# Crystals that contain calcium: band gaps

The table below lists the band gaps of 7 crystals that contain calcium, calculated with PBE+D3(BJ) in GPAW 26.7.0. Structural relaxation was done separately, with r2SCAN, prior to the calculations reported here. No calculation lies behind the mean atomic mass, which is determined by the composition given in the formula.

| crystal | band gap (eV) | mean atomic mass (u) |
|---|---|---|
| CaCl2 (Pnnm) | 5.450 | 36.99 |
| CaCO3 (Pnma) | 4.820 | 20.02 |
| CaCdC2O6 (P2_1/c) | 3.867 | 27.25 |
| CaMg2CdSe4 (Cm) | 1.958 | 64.62 |
| Ca3P4 (Fdd2) | 0.861 | 34.88 |
| CaIn2 (P6_3/mmc) | 0.000 | 89.91 |
| CaPb2 (P6_3/mmc) | 0.000 | 151.49 |

The mean atomic mass and the band gap largely move against each other, and a smaller band gap is found mostly among the crystals whose mean atomic mass is higher. Not every pair follows it, however. For CaCl2 the mean atomic mass is 36.99 u and for CaCdC2O6 it is 27.25 u, so CaCl2 has the higher mean atomic mass, but its band gap of 5.450 eV is larger than the 3.867 eV found for CaCdC2O6.

Calculated band gaps from PBE+D3(BJ) usually come out smaller than the measured values.